Results for films that contain scandium: minimum direct gap, electron affinity and mean nearest-neighbour distance

We calculated minimum direct gap, electron affinity and mean nearest-neighbour distance for 7 films that contain scandium. The runs used r2SCAN+D3(BJ)-ATM in the unnamed plane-wave code. Results are in the table.

```
crystal,crystal structure,film,minimum direct gap (eV),electron affinity (eV),mean nearest-neighbour distance (Å)
ScN(001),rock salt,20.3 Å,0.3,3.408,2.2157
ScAlN2(110),P4/mmm,19.3 Å,1.4,2.327,2.1041
Sc3AlN4(11-20),R-3m,7.7 Å,0.6,2.883,2.0696
ScInN2(110),P4/mmm,9.2 Å,1.0,3.457,2.2220
CuScO2(11-20),R-3m,4.8 Å,2.4,1.747,1.8675
Sc2TaNbO8(010),Cmmm,3.5 Å,2.8,4.045,2.0049
Sc6TeO12(10-11),R-3,11.8 Å,3.6,2.909,1.9554
```

In most cases, a larger minimum direct gap goes with a smaller mean nearest-neighbour distance. ScAlN2(110) and Sc3AlN4(11-20) go against this. ScAlN2(110) has the larger minimum direct gap (1.4 eV against 0.6 eV), yet its mean nearest-neighbour distance is larger: 2.1041 Å against 2.0696 Å. ScInN2(110) has the largest mean nearest-neighbour distance in the table, at 2.2220 Å. CuScO2(11-20) has the smallest, at 1.8675 Å.